The values in this table come from SevenNet-0 calculations in SevenNet and cover the lattice parameter a, elastic constant C12 and elastic constant C13 of 7 crystals of space group P31m.

| crystal | a (Å) | C12 (GPa) | C13 (GPa) |
|---|---|---|---|
| HfWN | 5.316 | 211.29 | 212.0 |
| Al3GaIn2P6 | 6.919 | 56.25 | 48.0 |
| Ga6AsN5 | 5.872 | 75.13 | 73.9 |
| Hg6Te3SeS2 | 7.810 | 33.89 | 29.6 |
| Cd6Te3SeS2 | 7.750 | 32.23 | 28.7 |
| Al3GaIn2P5N | 6.678 | 64.19 | 54.1 |
| PtPb2 | 6.711 | 35.18 | 22.8 |

Where the elastic constant C12 is higher, the elastic constant C13 is mostly higher too. The tendency does not hold between PtPb2 and Hg6Te3SeS2: the elastic constant C12 is 35.18 GPa for PtPb2 and 33.89 GPa for Hg6Te3SeS2, but the elastic constant C13 is 22.8 GPa for PtPb2 and 29.6 GPa for Hg6Te3SeS2, so PtPb2 has the lower elastic constant C13. HfWN has the highest elastic constant C13 in the table, at 212.0 GPa, and PtPb2 the lowest, at 22.8 GPa. Whether each of these crystals can actually be made lies outside what such calculations show, and some exist only on paper.